Calculations with PBEsol, performed in VASP 6.6.1, provide the minimum direct gap and volume per atom of the 9 crystals that contain gallium gathered in the following table.

```
crystal        structure  minimum direct gap (eV)  volume per atom (Å³)
Zn2AlGa3O8          R-3m                     2.92                  10.2
MgGaInO4             R3m                     2.21                  11.7
AlGa2BP4              Pm                     0.71                  17.8
Al5Ga2Sb2As5         R3m                     0.38                  24.5
AlGa2In3As3P3         Cm                     0.20                  24.0
Rb2KGaF6           Fm-3m                     6.07                  17.0
Al3GaP4               Cc                     1.46                  20.4
Ba4AlGa3Si4H4       P3m1                     0.96                  20.0
Sc2GaB3N6             Cm                     1.08                  10.1
```

Among these crystals, Rb2KGaF6 has the largest minimum direct gap, at 6.07 eV, while AlGa2In3As3P3 has the smallest, at 0.20 eV. On the whole, the minimum direct gap is smaller where the volume per atom is larger, although the trend is not strict.

Among the departures from this tendency is Rb2KGaF6. Its volume per atom of 17.0 Å³ exceeds the 10.1 Å³ of Sc2GaB3N6, whereas its minimum direct gap (6.07 eV) is larger than the 1.08 eV found for Sc2GaB3N6. Another exception is found in Al3GaP4 and AlGa2BP4. Here Al3GaP4 has the larger volume per atom, 20.4 Å³ against 17.8 Å³ for AlGa2BP4, while its minimum direct gap of 1.46 eV is larger than that of AlGa2BP4, which is 0.71 eV. If we separate the 6 crystals that contain aluminium from the rest, their mean minimum direct gap is 1.10 eV, against 3.12 eV for the others.